The following table gives minimum direct gap, electron affinity, ionisation energy and mean nearest-neighbour distance for 7 sheets that contain bismuth. The values were obtained from PBEsol calculations performed with GPAW.

```
crystal    minimum direct gap (eV)  electron affinity (eV)  ionisation energy (eV)  mean nearest-neighbour distance (Å)
GaGeBiSe4                      0.4                    4.85                     5.2                                2.628
Bi2TeSe2                       1.2                    4.82                     5.9                                2.958
Bi2Te2S                        1.3                    4.55                     5.4                                2.993
BiSbI6                         2.5                    3.93                     6.2                                3.022
BiSbBr6                        2.6                    4.20                     6.7                                2.816
BiI3                           2.7                    3.93                     6.5                                3.074
BiSbCl6                        2.9                    4.33                     7.1                                2.668
```

A larger minimum direct gap is, for the most part, accompanied by a smaller electron affinity. The tendency does not hold for BiSbCl6 and BiSbI6. Although BiSbCl6 has a larger minimum direct gap (2.9 eV, against 2.5 eV for BiSbI6), its electron affinity of 4.33 eV is larger than the 3.93 eV of BiSbI6.